# Results for films with (11-20) faces: mean nearest-neighbour distance and surface energy

The table below lists the mean nearest-neighbour distance and surface energy of 14 films with (11-20) faces, calculated with SevenNet-0 in SevenNet.

```
crystal	crystal structure	film	mean nearest-neighbour distance (Å)	surface energy (J/m²)
Ga2AsP(11-20)	R3m	3.9 Å	2.36	0.5
MgZnTe2(11-20)	R3m	6.6 Å	2.68	0.3
AlGaInAs3(11-20)	P3m1	8.2 Å	2.49	0.5
YAlO3(11-20)	R-3c	10.6 Å	1.95	1.2
La2SO2(11-20)	P-3m1	4.1 Å	2.34	0.7
Al3Ni(11-20)	R-3m	4.2 Å	2.48	1.3
TiNb3CN3(11-20)	R3m	4.6 Å	2.07	2.0
CoCuSi4(11-20)	R-3m	7.7 Å	2.29	1.0
NiCu3(11-20)	R-3m	6.2 Å	2.44	1.6
In3SbAsP(11-20)	P3m1	8.7 Å	2.65	0.4
Cd2TeSe(11-20)	P3m1	6.8 Å	2.68	0.2
ZrTiN2(11-20)	P-6m2	4.6 Å	2.06	2.1
AlGaSbP(11-20)	R3m	4.1 Å	2.42	0.4
NiTe2(11-20)	CdI2 type	7.7 Å	2.47	0.4
```

Crystals with a higher surface energy tend to have a smaller mean nearest-neighbour distance, although the trend is not strict. An exception is Al3Ni(11-20): its surface energy (1.3 J/m²) is higher than that of Ga2AsP(11-20) (0.5 J/m²), yet its mean nearest-neighbour distance (2.48 Å) is larger than that of Ga2AsP(11-20) (2.36 Å). NiCu3(11-20) and La2SO2(11-20) do not follow the tendency either. For NiCu3(11-20) the surface energy is higher (1.6 J/m², as opposed to 0.7 J/m² for La2SO2(11-20)), whereas its mean nearest-neighbour distance is larger, 2.44 Å compared with 2.34 Å.